The table below lists the volume per atom and net spin moment per atom of 17 crystals that contain lithium. All values were calculated with PBE+U using VASP 6.6.1.

| crystal | structure | volume per atom (Å³) | net moment per atom (μB) |
|---|---|---|---|
| LiCo2F7 | C2/c | 11.38 | 0.000 |
| LiFeSO4 | Cmcm | 11.35 | 0.000 |
| Li2Mn3GeO8 | Cmc2_1 | 10.11 | 0.000 |
| LiCoSbO4 | Imma | 11.78 | 0.000 |
| LiLa3MnO7 | P2_1/m | 12.75 | 0.000 |
| Li6CrCuF12 | R-3 | 10.67 | 0.050 |
| NaLiVF6 | P1 | 12.81 | 0.111 |
| Li4Fe3SbO8 | C2/m | 10.02 | 0.188 |
| Li6Mn2GeF18 | P321 | 10.94 | 0.222 |
| LiCrP2O7 | P2_1 | 12.01 | 0.273 |
| LiYCrO4 | P2_1/c | 12.98 | 0.286 |
| Li2Ni3ReO8 | R-3m | 10.80 | 0.357 |
| Na4Li2FeO4 | P4_2/nmc | 12.25 | 0.364 |
| Li4MgCr3O8 | R-3m | 9.07 | 0.500 |
| LiGdGe2O6 | C2/c | 13.72 | 0.700 |
| K3LiMn2F8 | P-3m1 | 16.70 | 0.714 |
| LiMg2Mn3O8 | R3m | 10.62 | 0.714 |

Knowing the volume per atom of a crystal here tells us little about its net spin moment per atom. The calculations describe each crystal as if it existed, but they do not show that it can be made, and some of these crystals exist only on paper.